# Calculated band gaps, crystals that contain sulfur

I computed band gaps for 10 crystals that contain sulfur with MVS, using VASP. The results are in the table. All structures had been relaxed with r2SCAN+D3(BJ) first. I took the mean atomic mass from the formula, not from the calculations.

<table>
<tr><th>crystal</th><th>band gap (eV)</th><th>mean atomic mass (u)</th></tr>
<tr><td>Hg4Se3S (Pm)</td><td>1.772</td><td>133.9</td></tr>
<tr><td>Hg4Se3S (P-1)</td><td>1.791</td><td>133.9</td></tr>
<tr><td>Hg4Se3S (Cm)</td><td>1.767</td><td>133.9</td></tr>
<tr><td>Hg4Se3S (Cc)</td><td>1.783</td><td>133.9</td></tr>
<tr><td>WMoS4 (Cm)</td><td>1.017</td><td>68.0</td></tr>
<tr><td>GaInSeS2 (Cmc2_1)</td><td>2.704</td><td>65.5</td></tr>
<tr><td>Zr2PtS6 (P-31m)</td><td>1.646</td><td>63.3</td></tr>
<tr><td>Zr4HfPtS12 (C2/m)</td><td>1.394</td><td>62.4</td></tr>
<tr><td>Zr2HfS6 (P-31m)</td><td>1.416</td><td>61.5</td></tr>
<tr><td>H13C14S2N2 (P-1)</td><td>0.928</td><td>8.8</td></tr>
</table>

A higher mean atomic mass tends to go with a larger band gap, though not in every case. One exception: Hg4Se3S (Cm) has a higher mean atomic mass than GaInSeS2, 133.9 u against 65.5 u, but its band gap is smaller, 1.767 eV against 2.704 eV. GaInSeS2 has the largest band gap in the table, 2.704 eV. H13C14S2N2 has the smallest, 0.928 eV.